# Films with (010) faces that contain tellurium compared by band gap and surface energy

Listed here are 9 films with (010) faces that contain tellurium together with their band gap and surface energy, each obtained from a PBEsol calculation in Quantum ESPRESSO.

| crystal | crystal structure | film | band gap (eV) | surface energy (J/m²) |
|---|---|---|---|---|
| TaTe2(010) | C2/m | 3.6 Å | 0.00 | 0.61 |
| CoTe2(010) | Pnnm | 15.5 Å | 0.00 | 0.48 |
| BiSbTe2S(010) | Pm | 6.3 Å | 0.00 | 0.45 |
| RbHfAgTe3(010) | P2_1/m | 6.2 Å | 0.00 | 0.47 |
| Sn2Pb3Te3Se2(010) | Imm2 | 12.5 Å | 0.53 | 0.19 |
| Ge5Te2Se2S(010) | Cm | 4.0 Å | 0.88 | 0.26 |
| Hg4TeSeS2(010) | Cm | 4.3 Å | 1.21 | 0.13 |
| Sb2Te2Se(010) | C2/m | 4.2 Å | 1.21 | 0.25 |
| Zn5TeSeS3(010) | Imm2 | 7.9 Å | 1.50 | 0.41 |

The surface energy and the band gap largely move against each other, and a smaller band gap is found mostly among the crystals whose surface energy is higher. Not every pair follows it, however. For Zn5TeSeS3(010) the surface energy is 0.41 J/m² and for Sn2Pb3Te3Se2(010) it is 0.19 J/m², so Zn5TeSeS3(010) has the higher surface energy, but its band gap of 1.50 eV is larger than the 0.53 eV found for Sn2Pb3Te3Se2(010). At 0.61 J/m², the surface energy of TaTe2(010) is the highest listed, whereas that of Hg4TeSeS2(010), at 0.13 J/m², is the lowest.